### Computed formation energy, volume per atom and minimum direct gap of crystals of two elements

For 18 crystals of two elements, the table gives the formation energy, volume per atom and minimum direct gap calculated with HSE06 in VASP 6.6.1. The column for mean atomic mass is derived from the formula alone.

| crystal | structure | mean atomic mass (u) | formation energy (eV/atom) | volume per atom (Å³) | minimum direct gap (eV) |
|---|---|---|---|---|---|
| La2O3 | P-3m1 | 65.16 | −3.590 | 16.31 | 5.43 |
| ZnS | P3m1 | 48.72 | −0.943 | 20.01 | 3.30 |
| ZrO2 | rutile | 41.07 | −3.607 | 12.77 | 5.28 |
| GeSe2 | P4_12_12 | 76.86 | −0.250 | 28.31 | 2.50 |
| HfS2 | Pca2_1 | 80.87 | −1.590 | 19.48 | 2.31 |
| ZnS | zinc blende | 48.72 | −0.943 | 19.90 | 3.30 |
| CaO | rock salt | 28.04 | −3.034 | 13.89 | 5.74 |
| SiO2 | P6_3/mmc | 20.03 | −2.975 | 16.86 | 7.19 |
| PbS | rock salt | 119.63 | −0.551 | 26.55 | 0.88 |
| ZrO2 | fluorite | 41.07 | −3.601 | 10.88 | 5.43 |
| SnO2 | rutile | 50.24 | −1.732 | 12.05 | 2.94 |
| ZrO2 | Pbcn | 41.07 | −3.623 | 12.41 | 5.99 |
| SrS2 | Immm | 50.58 | −1.468 | 26.72 | 2.78 |
| SiO2 | C2/m | 20.03 | −2.754 | 8.12 | 8.17 |
| In2S3 | R-3c | 65.16 | −0.625 | 22.12 | 1.71 |
| Ga2O3 | R-3c | 37.49 | −1.963 | 9.67 | 4.85 |
| MgS | P3m1 | 28.18 | −1.548 | 22.61 | 4.54 |
| InSb | zinc blende | 118.29 | −0.230 | 35.02 | 0.33 |

- In most cases, the crystals whose formation energy is higher have a smaller minimum direct gap.
- SiO2 (C2/m) and ZrO2 (rutile) go against this tendency. The formation energy of SiO2 (C2/m) is higher (−2.754 eV/atom against −3.607 eV/atom), but its minimum direct gap is larger (8.17 eV against 5.28 eV).
- Averaged over the 9 crystals that contain oxygen, the formation energy is −2.987 eV/atom. For the rest it is −0.905 eV/atom.